This table holds calculated density of states near the Fermi level and net spin moment per atom for 21 films that contain germanium. The method is r2SCAN, and the program is VASP. The structures used here were relaxed with PBEsol in advance.

```
crystal           crystal structure                    film  DOS within 0.2 eV of the Fermi level (states/eV per atom)  net moment per atom (μB)
Mn3Ge(0001)                P6_3/mmc                   4.1 Å                                                       0.95                      2.15
CrFeCoGe(110)                 F-43m                   4.0 Å                                                       1.06                      1.29
MnPdGe(10-10)                 P-62m                  16.3 Å                                                       0.36                      1.24
MnRh2Ge(110)                Heusler                   8.5 Å                                                       0.46                      1.16
MgMnGe(100)                  P4/nmm                   7.7 Å                                                       0.61                      1.11
FeGe(10-10)                       –  7 Å, Ge at the surface                                                       0.58                      1.07
MgMn2ZnGe2(100)                   –  8 Å, Zn at the surface                                                       0.57                      1.06
MgMn2InGe2(100)                   –  8 Å, In at the surface                                                       0.50                      1.01
Fe5Si2Ge3(10-10)                  –  7 Å, Si at the surface                                                       0.52                      1.00
MgMn2GaGe2(100)                   –  8 Å, Ga at the surface                                                       0.55                      0.99
MnAlGe(100)                       –  8 Å, Mn at the surface                                                       0.37                      0.94
MnCrAl2Ge2(100)                   –  8 Å, Cr at the surface                                                       0.51                      0.89
MnAl2FeGe2(100)                   –  8 Å, Fe at the surface                                                       0.46                      0.79
HfMnAl2Ge2(100)                   –  8 Å, Hf at the surface                                                       0.34                      0.44
CoPdGe(100)                  P4/nmm                   8.9 Å                                                       0.49                      0.33
VGe2(0001)                   P6_222                  10.9 Å                                                       0.57                      0.32
LaFeGe3(100)                   I4mm                   8.6 Å                                                       0.42                      0.31
Al2Ni9Ge(0001)                P-3m1                  18.3 Å                                                       0.65                      0.23
VGeSn(010)                     Fdd2                   4.5 Å                                                       0.65                      0.13
CoRuSiGe(100)                  P2_1                   9.2 Å                                                       0.48                      0.10
VMo2Si5Ge(010)                   Cm                   9.0 Å                                                       0.49                      0.09
```

Of all entries, Mn3Ge(0001) has the largest net spin moment per atom (2.15 μB) and VMo2Si5Ge(010) the smallest (0.09 μB). In this table, net spin moment per atom and density of states near the Fermi level show no clear relation.